Calculated maximum atomic spin moment and volume per atom of crystals of space group P4/mmm

For 12 crystals of space group P4/mmm I ran PBE calculations in VASP. The table shows the resulting maximum atomic spin moment and volume per atom. I didn't compute the mean atomic mass. It is simply worked out from the formula.

```
crystal     max. spin moment of an atom (μB)  mean atomic mass (u)  volume per atom (Å³)
Lu4Al16Co3                              0.00                    57                 17.15
Al3Co2Rh                                0.21                    50                 12.27
Cd2Co6CN                                1.14                    60                 11.39
NbCo2Ni                                 1.26                    67                 12.60
Sr3Ru2SnO9                              1.42                    49                 13.00
NbCrSiC                                 1.86                    46                 12.96
PrVSO2                                  2.15                    51                 14.58
ZnFeCo2                                 2.66                    60                 11.67
Fe3Co2                                  2.79                    57                 11.51
MnAlNi6                                 3.21                    54                 11.33
Ca2NbMnO6                               3.30                    32                 12.16
NbFePb2O6                               3.48                    66                 13.04
```

I get the largest maximum atomic spin moment for NbFePb2O6, 3.48 μB, and the smallest maximum atomic spin moment for Lu4Al16Co3, 0.00 μB. The maximum atomic spin moment tells you little about the volume per atom in this table. I don't see a consistent pattern. Taking only the 3 crystals that contain iron, the average maximum atomic spin moment is 2.98 μB. The remaining crystals average 1.62 μB.